Films with (001) faces, mean nearest-neighbour distance and surface energy from calculation

We report calculated mean nearest-neighbour distance and surface energy for 10 films with (001) faces. Calculations used PBEsol in VASP.

| crystal | crystal structure | film | mean nearest-neighbour distance (Å) | surface energy (J/m²) |
|---|---|---|---|---|
| NaBr(001) | rock salt | 11.9 Å | 2.933 | 0.144 |
| SrS(001) | rock salt | 17.9 Å | 2.965 | 0.439 |
| Cd(001) | I4/mmm | 10.1 Å | 2.966 | 0.923 |
| Y(001) | fcc | 12.4 Å | 3.430 | 1.062 |
| VO2(001) | Pnma | 16.8 Å | 1.799 | 1.089 |
| Si(001) | I4_1/amd | 22.4 Å | 2.438 | 1.166 |
| NiP(001) | Pbca | 8.9 Å | 2.193 | 1.320 |
| Y2HfO5(001) | Cmcm | 5.4 Å | 2.061 | 1.439 |
| SiO2(001) | P4_32_12 | 5.3 Å | 1.572 | 2.061 |
| Fe(001) | fcc | 3.4 Å | 2.406 | 2.833 |

Y(001) has the largest mean nearest-neighbour distance in the table (3.430 Å), and SiO2(001) has the smallest mean nearest-neighbour distance (1.572 Å). In most cases the surface energy is lower where the mean nearest-neighbour distance is larger.

Compared with NaBr(001), Y(001) has a larger mean nearest-neighbour distance (3.430 Å against 2.933 Å), while its surface energy is higher (1.062 J/m² against 0.144 J/m²). Mean nearest-neighbour distance is almost the same for Si(001) and Fe(001) (2.438 Å, 2.406 Å), whereas their surface energy values are 1.166 J/m² and 2.833 J/m².